### Calculated volume per atom and density for crystals of space group Pmm2

The following table covers 14 crystals of space group Pmm2. It shows their calculated volume per atom and density, obtained with RPBE in SIESTA 5.4.2. The mean atomic mass follows from the formula alone. No calculation of the crystal is needed for it. With RPBE, volumes tend to come out a little too large, and so densities come out a little too low. We should keep one limit in mind. These calculations cannot tell us whether every crystal here can actually be made, and some exist only on paper.

<table>
<tr><th>crystal</th><th>mean atomic mass (u)</th><th>volume per atom (Å³)</th><th>density (g/cm³)</th></tr>
<tr><td>GaInBiAs</td><td>117</td><td>33.2</td><td>5.864</td></tr>
<tr><td>Ba4AlSn3</td><td>117</td><td>41.2</td><td>4.695</td></tr>
<tr><td>AlIn3Sb4</td><td>107</td><td>36.1</td><td>4.930</td></tr>
<tr><td>GaInSbAs</td><td>95</td><td>31.4</td><td>5.042</td></tr>
<tr><td>TaNbAsP</td><td>95</td><td>17.2</td><td>9.176</td></tr>
<tr><td>Mg2CdPb</td><td>92</td><td>25.3</td><td>6.031</td></tr>
<tr><td>TiCu2W</td><td>90</td><td>14.7</td><td>10.109</td></tr>
<tr><td>TiTaCu2</td><td>89</td><td>15.4</td><td>9.594</td></tr>
<tr><td>AlInSbAs</td><td>85</td><td>30.8</td><td>4.561</td></tr>
<tr><td>AlIn3As4</td><td>84</td><td>29.1</td><td>4.784</td></tr>
<tr><td>AlInSbN</td><td>69</td><td>22.0</td><td>5.248</td></tr>
<tr><td>TiNbCu2</td><td>67</td><td>15.4</td><td>7.242</td></tr>
<tr><td>Ta3SbO10</td><td>59</td><td>14.5</td><td>6.739</td></tr>
<tr><td>TiVCu2</td><td>56</td><td>14.0</td><td>6.683</td></tr>
</table>

Compare the columns for density and volume per atom. Where the density is higher, the volume per atom is mostly smaller. The tendency does not hold everywhere. Take TiTaCu2 and TiVCu2. The density of TiTaCu2 is 9.594 g/cm³ and that of TiVCu2 is 6.683 g/cm³, so TiTaCu2 has the higher density. Even so, the volume per atom of TiTaCu2 is larger than that of TiVCu2, 15.4 Å³ compared with 14.0 Å³. Although TiTaCu2 has the larger volume per atom, it is the denser crystal. This follows from the mean atomic mass, which is 89 u for TiTaCu2 but only 56 u for TiVCu2. Dividing mass by volume, the heavier atoms give TiTaCu2 the higher density. Consider the series TiVCu2 6.683 g/cm³, TiNbCu2 7.242 g/cm³, TiTaCu2 9.594 g/cm³. Only one element changes, moving down a group, and the density increases every time.